Below are 7 crystals that contain nickel with their maximum zone-centre phonon frequency without LO shift and shear modulus, all computed with MACE-MPA-0 using MACE.

<table>
<tr><th>crystal</th><th>structure</th><th>max. phonon at Γ, no LO shift (cm⁻¹)</th><th>shear modulus (GPa)</th></tr>
<tr><td>NaLiNi4O6</td><td>P-3m1</td><td>440</td><td>61.1</td></tr>
<tr><td>TiFeCoNi</td><td>Pmm2</td><td>266</td><td>53.0</td></tr>
<tr><td>Mn3NiTe4</td><td>C2/m</td><td>152</td><td>19.6</td></tr>
<tr><td>HfCoNiSi2</td><td>I-4m2</td><td>478</td><td>86.3</td></tr>
<tr><td>FeNiSi4</td><td>R-3m</td><td>303</td><td>42.4</td></tr>
<tr><td>V3Co2NiSi3</td><td>P3m1</td><td>325</td><td>52.2</td></tr>
<tr><td>Ni6PdPtSi8</td><td>Pm</td><td>388</td><td>68.6</td></tr>
</table>

The highest shear modulus belongs to HfCoNiSi2, at 86.3 GPa, and the lowest shear modulus to Mn3NiTe4, at 19.6 GPa. In this table, a higher maximum zone-centre phonon frequency without LO shift usually comes with a higher shear modulus. Not every pair fits. Although the maximum zone-centre phonon frequency without LO shift of NaLiNi4O6 is higher than that of Ni6PdPtSi8 (440 cm⁻¹, 388 cm⁻¹), its shear modulus, 61.1 GPa, is lower than the 68.6 GPa of Ni6PdPtSi8. Crystals that contain silicon (4 in the table) average 62.4 GPa in shear modulus, while the others average 44.6 GPa.